# Summary of gap between filled and empty levels and maximum shift of a host atom for fluorine interstitials

Calculated values of gap between filled and empty levels and maximum shift of a host atom are given below for 8 fluorine interstitials. All were obtained with PBE in the unnamed code.

\begin{tabular}{lrrrr}
\hline
crystal & crystal structure & defect & gap between filled and empty levels (eV) & max. shift of a host atom (Å) \\
\hline
LiF & rock salt & F interstitial, cell of 33 atoms & 1.3 & 0.9 \\
ZnF2 & P4\_2/mnm & F interstitial, cell of 25 atoms & 0.7 & 0.9 \\
ZrZnF6 & Fm-3m & F interstitial, cell of 33 atoms & 0.6 & 1.5 \\
ZrHf2N4 & Pm & F interstitial, cell of 29 atoms & 0.3 & 0.4 \\
InCl & Cmcm & F interstitial, cell of 25 atoms & 0.0 & 0.5 \\
Au2BiSbTe4 & P1 & F interstitial, cell of 33 atoms & 0.0 & 0.6 \\
ScN & rock salt & F interstitial, cell of 33 atoms & 0.0 & 0.3 \\
CdHgTeSe & P3m1 & F interstitial, cell of 37 atoms & 0.0 & 0.4 \\
\hline
\end{tabular}

Among the 3 crystals that contain fluorine, the gap between filled and empty levels averages 0.9 eV, against 0.1 eV among the others. The gap between filled and empty levels and the maximum shift of a host atom tend to rise together, with a larger gap between filled and empty levels usually accompanied by a larger maximum shift of a host atom. An exception is seen for the F interstitial in ZrHf2N4 and the F interstitial in Au2BiSbTe4: the F interstitial in ZrHf2N4 has the larger gap between filled and empty levels of the two (0.3 eV against 0.0 eV), yet its maximum shift of a host atom is smaller (0.4 Å against 0.6 Å).